Below are 14 point defects in crystals that contain scandium with their maximum shift of a host atom, defect formation energy and outward shift of the neighbours. Each value was computed in VASP at the LDA level.

\begin{tabular}{lrrrrr}
\hline
crystal & crystal structure & defect & max. shift of a host atom (Å) & defect formation energy (eV) & mean outward shift of neighbours (Å) \\
\hline
ScInCu2O4 & P-3m1 & In-on-Cu antisite, cell of 32 atoms & 0.2 & 0.3 & 0.16 \\
YSc2AlN4 & P2/m & Al vacancy, cell of 31 atoms & 0.2 & 6.9 & 0.23 \\
ScAl2Ga3N6 & P3m1 & Sc-on-Al antisite (site 2 of 2), cell of 36 atoms & 0.2 & -0.4 & 0.14 \\
Y2Sc3AlN6 & P3m1 & Y vacancy (site 2 of 2), cell of 35 atoms & 0.2 & 8.8 & 0.16 \\
ScBe5 & P6/mmm & Be vacancy (6-fold site), cell of 35 atoms & 0.2 & 1.4 & 0.01 \\
ScZr2C3 & I4/mmm & Sc vacancy, cell of 29 atoms & 0.1 & 8.6 & 0.13 \\
KSc3VP4 & P-43m & K vacancy, cell of 35 atoms & 0.1 & 2.0 & -0.13 \\
YScN2 & C2/m & N vacancy (next to 2 Sc and 4 Y), cell of 23 atoms & 0.1 & 3.9 & 0.06 \\
ScAlN2 & R-3m & Sc vacancy, +2\% biaxial strain in the (0001) plane, cell of 31 atoms & 0.1 & 9.7 & 0.10 \\
YSc4InN6 & Cmmm & N vacancy (site 1 of 4), cell of 23 atoms & 0.1 & 2.3 & 0.03 \\
Sc2AlN3 & Cmcm & Sc-on-Al antisite, cell of 24 atoms & 0.1 & -1.8 & 0.06 \\
Sc7AlN8 & Cmmm & Al-on-Sc antisite (site 3 of 3), cell of 32 atoms & 0.1 & 2.2 & -0.07 \\
ScAlO3 & R-3 & O vacancy, cell of 39 atoms & 0.0 & 7.4 & -0.01 \\
Sc2ZrAs2Se2 & Pmmm & Se-on-As antisite (4-fold site), cell of 28 atoms & 0.0 & -1.4 & 0.01 \\
\hline
\end{tabular}

The defect formation energy is highest for the Sc vacancy in ScAlN2 and lowest for the Sc-on-Al antisite in Sc2AlN3. The two values are 9.7 eV and -1.8 eV. The defect formation energy gives no useful guide to the outward shift of the neighbours for these crystals. Each defect is neutral. Its energy counts atoms as exchanged with the pure elements.